### A table of minimum direct gap, maximum zone-centre phonon frequency without LO shift and minimum optical phonon frequency for crystals that contain cadmium

Using Quantum ESPRESSO with PBE, I calculated the minimum direct gap, maximum zone-centre phonon frequency without LO shift and minimum optical phonon frequency of 7 crystals that contain cadmium, and these are the values.

| crystal | structure | minimum direct gap (eV) | max. phonon at Γ, no LO shift (cm⁻¹) | min. optical phonon at Γ (cm⁻¹) |
|---|---|---|---|---|
| CsCdBr3 | P6_3/mmc | 2.92 | 168 | 14.22 |
| ZnCd2TeSe2 | P3m1 | 0.47 | 205 | 31.37 |
| MgCd2S3 | P3m1 | 1.49 | 344 | 39.70 |
| CdZnS2 | Pmn2_1 | 1.38 | 307 | 45.10 |
| In2CdTe4 | I-4 | 0.82 | 165 | 45.11 |
| CdPbF4 | R-3m | 3.74 | 312 | 57.59 |
| TiCdSbN | P3m1 | 0.80 | 799 | 67.62 |

CdPbF4 has the largest minimum direct gap in the table (3.74 eV), and ZnCd2TeSe2 has the smallest minimum direct gap (0.47 eV). There is no clear pattern connecting the minimum direct gap with the minimum optical phonon frequency in these data.